The volume per atom, longitudinal speed of sound and transverse speed of sound given here for 9 crystals of space group Immm come from PBEsol calculations in the unnamed code.

```json
[
  {"crystal": "Cu2Ru", "volume per atom (Å³)": 12.2, "longitudinal speed of sound (km/s)": 5.4, "transverse speed of sound (km/s)": 2.5},
  {"crystal": "VCu2", "volume per atom (Å³)": 11.8, "longitudinal speed of sound (km/s)": 5.5, "transverse speed of sound (km/s)": 2.4},
  {"crystal": "Mg3ZnF8", "volume per atom (Å³)": 11.1, "longitudinal speed of sound (km/s)": 6.7, "transverse speed of sound (km/s)": 3.6},
  {"crystal": "VCo2", "volume per atom (Å³)": 10.9, "longitudinal speed of sound (km/s)": 6.5, "transverse speed of sound (km/s)": 3.3},
  {"crystal": "Mg3Te2Se", "volume per atom (Å³)": 23.9, "longitudinal speed of sound (km/s)": 4.6, "transverse speed of sound (km/s)": 2.7},
  {"crystal": "PdW2B2", "volume per atom (Å³)": 11.2, "longitudinal speed of sound (km/s)": 5.9, "transverse speed of sound (km/s)": 3.1},
  {"crystal": "HfSi2", "volume per atom (Å³)": 15.7, "longitudinal speed of sound (km/s)": 5.5, "transverse speed of sound (km/s)": 3.1},
  {"crystal": "Si3SnO8", "volume per atom (Å³)": 8.9, "longitudinal speed of sound (km/s)": 9.4, "transverse speed of sound (km/s)": 5.4},
  {"crystal": "Nb2PtSi2", "volume per atom (Å³)": 15.1, "longitudinal speed of sound (km/s)": 6.2, "transverse speed of sound (km/s)": 3.5}
]
```

Mg3Te2Se has the largest volume per atom in the table (23.9 Å³), Si3SnO8 the smallest volume per atom (8.9 Å³). Crystals with a larger volume per atom mostly have a lower longitudinal speed of sound. The tendency fails for Nb2PtSi2 compared with VCu2: volume per atom 15.1 Å³ against 11.8 Å³, yet longitudinal speed of sound 6.2 km/s against 5.5 km/s, so its longitudinal speed of sound is higher despite its larger volume per atom.